## Calculated Fermi velocities of crystals of three elements

We calculated the Fermi velocities of 10 crystals of three elements with LDA (VWN) as implemented in FLEUR, and the values are collected in the table. All crystal structures had been relaxed with rev-vdW-DF2 before these calculations. The mean atomic mass was not calculated but followed directly from the formula of each crystal.

```
crystal          mean Fermi velocity (×10⁵ m/s)  mean atomic mass (u)
CdFeO2 (P4/mmm)                           3.337                    50
TiSeS (P3m1)                              3.553                    53
CdSnS2 (P4mm)                             3.781                    74
ZrTeSe (P3m1)                             3.981                    99
ZnPbS2 (P4mm)                             4.719                    84
NiPtS2 (R3m)                              4.792                    79
PtTeSe (P3m1)                             5.239                   134
CdPbSe2 (P4mm)                            5.416                   119
ZnSnTe2 (P4mm)                            5.957                   110
SnTeSe (P3m1)                             7.367                   108
```

The Fermi velocity tended to be higher where the mean atomic mass was higher, with some exceptions. For PtTeSe and SnTeSe, the relation was reversed: PtTeSe had the higher mean atomic mass (134 u, compared with 108 u), yet its Fermi velocity (5.239 ×10⁵ m/s) was lower than that of SnTeSe (7.367 ×10⁵ m/s). For the 4 crystals that contain tellurium, the Fermi velocity averaged 5.636 ×10⁵ m/s. The other crystals averaged 4.266 ×10⁵ m/s.